For 15 crystals with the Heusler structure we calculated the density of states near the Fermi level and Fermi velocity with r2SCAN+rVV10, using VASP. The results are collected in the table below. Structural relaxation had been performed separately, using r2SCAN, before the properties were calculated. The mean atomic mass is not a calculated quantity but follows directly from the chemical formula.

```
crystal  mean atomic mass (u)  DOS within 0.2 eV of the Fermi level (states/eV per atom)  mean Fermi velocity (×10⁵ m/s)
MgCdAg2                 88.11                                                      0.254                          14.292
InCuAu2                143.08                                                      0.253                          13.921
MgAg2Au                109.25                                                      0.283                          12.967
CuAu2Sn                144.05                                                      0.257                           9.732
LiPd2Sn                 84.62                                                      0.381                           9.093
ScInAu2                138.43                                                      0.432                           7.654
ZrAlCu2                 61.32                                                      0.295                           7.600
MgGaNi2                 52.85                                                      0.593                           5.399
LiNi2Si                 38.10                                                      0.567                           5.189
AlCu2Ru                 63.79                                                      0.603                           3.751
TiPd2Sn                 94.85                                                      0.582                           3.719
V2CrFe                  52.43                                                      0.339                           3.443
TiNi2Sn                 70.99                                                      0.611                           3.315
LiRh2As                 71.92                                                      0.509                           3.035
LiSc2Pt                 72.98                                                      0.744                           2.268
```

Values of the Fermi velocity range from 2.268 ×10⁵ m/s for LiSc2Pt to 14.292 ×10⁵ m/s for MgCdAg2. The density of states near the Fermi level broadly decreases as the Fermi velocity increases across the table.

This tendency is not without exceptions. MgGaNi2 has a higher Fermi velocity than V2CrFe (5.399 ×10⁵ m/s against 3.443 ×10⁵ m/s), yet its density of states near the Fermi level is higher (0.593 states/eV per atom against 0.339 states/eV per atom). The 4 crystals that contain gold have a mean Fermi velocity of 11.069 ×10⁵ m/s, compared with 5.555 ×10⁵ m/s for the remainder.